Crystals of three elements: calculated refractive index, elastic constant C11 and birefringence

We calculated the refractive index, elastic constant C11 and birefringence of 10 crystals of three elements with PBEsol in Quantum ESPRESSO. The results are collected in the table below.

```
crystal	structure	long-wavelength refractive index	C11 (GPa)	birefringence, extraordinary less ordinary index
ScGaN2	R-3m	2.989	429.7	-0.06
GaAlN2	P-4m2	2.280	382.1	-0.01
ScAl2N3	I-4m2	2.358	329.3	0.03
ZrIrSb	half-Heusler	4.005	257.8	0.00
MgGeN2	I-42d	2.267	243.7	0.09
Ca2OsH6	Fm-3m	2.181	130.6	0.00
LiNO3	R-3c	1.641	103.7	-0.28
SrMgF4	R-3m	1.508	94.0	0.01
Sr3SeS2	P-3m1	2.247	91.5	0.00
Cs2SiF6	Fm-3m	1.433	27.7	0.00
```

The table shows a tendency for the elastic constant C11 to increase with the refractive index. Some crystals do not fit this tendency. The tendency does not hold for ZrIrSb and GaAlN2. For ZrIrSb, the refractive index is 4.005 and the elastic constant C11 is 257.8 GPa. For GaAlN2, they are 2.280 and 382.1 GPa. So ZrIrSb has the higher refractive index but the lower elastic constant C11. The 5 crystals that contain nitrogen have a mean elastic constant C11 of 297.7 GPa. The mean for the other crystals is 120.3 GPa.